**Results on lattice parameter a and density for crystals with the zinc-blende structure**

This report covers 17 crystals with the zinc-blende structure. Their lattice parameter a and density were obtained from PET-OMAD-S calculations carried out in UPET 0.3.1 and are given in the following table. The column for mean atomic mass requires no calculation, since it is determined by the formula.

```
crystal,a (Å),density (g/cm³),mean atomic mass (u)
CoN,4.194,6.6,36.47
VN,4.380,5.1,32.47
MoN,4.601,7.5,54.98
NbN,4.719,6.8,53.46
NiS,4.951,5.0,45.38
CdO,5.060,6.6,64.20
IrSi,5.295,9.9,110.15
GaP,5.438,4.2,50.35
PdGe,5.544,7.0,89.53
LiBr,5.806,2.9,43.42
HgS,5.874,7.6,116.33
HfGe,6.016,7.7,125.56
AuBr,6.094,8.1,138.44
GeSe,6.209,4.2,75.80
InS,6.237,4.0,73.44
AsTe,6.546,4.8,101.26
BiSb,7.015,6.4,165.37
```

A larger lattice parameter a is, for the most part, accompanied by a higher mean atomic mass. The comparison of LiBr with MoN runs against this tendency. Although the lattice parameter a of LiBr is larger, at 5.806 Å compared with 4.601 Å, its mean atomic mass of 43.42 u is lower than the 54.98 u of MoN. A similar departure is observed when InS is compared with IrSi. The lattice parameter a is larger for InS (6.237 Å) than for IrSi (5.295 Å), whereas the mean atomic mass of InS (73.44 u) is lower than that of IrSi (110.15 u). The values of lattice parameter a are bounded by those of BiSb and CoN, at 7.015 Å and 4.194 Å respectively. Averaged over the 4 crystals that contain nitrogen, the lattice parameter a is 4.473 Å. For the remaining crystals the mean is 5.853 Å. An almost identical lattice parameter a, 5.806 Å for LiBr and 5.874 Å for HgS, does not lead to a similar mean atomic mass. The values are 43.42 u and 116.33 u.